**Computed band gap and net spin moment per atom across sheets that contain chromium**

Below are 9 sheets that contain chromium with their band gap and net spin moment per atom. All values were calculated in VASP at the HSE06 level. The crystal structures used here come from relaxations done with rev-vdW-DF2.

```
crystal                     form  band gap (eV)  net moment per atom (μB)
CrCl3                   2 layers            3.9                      0.75
CrPt3Se8                2 layers            0.0                      0.22
CrTe2                   2 layers            0.0                      0.84
CrGaS2Br2               2 layers            1.5                      0.50
Cr2TeSe2            single layer            0.5                      1.20
CrPSe4                  2 layers            1.0                      0.50
CrPI                single layer            0.0                      0.67
CrPS4               single layer            2.2                      0.50
CrPCl      turned 180°, P over P            0.8                      0.67
```

The largest net spin moment per atom in the table is that of Cr2TeSe2 (1.20 μB), the smallest that of CrPt3Se8 (0.22 μB). The net spin moment per atom does not follow the band gap in any obvious way across these crystals.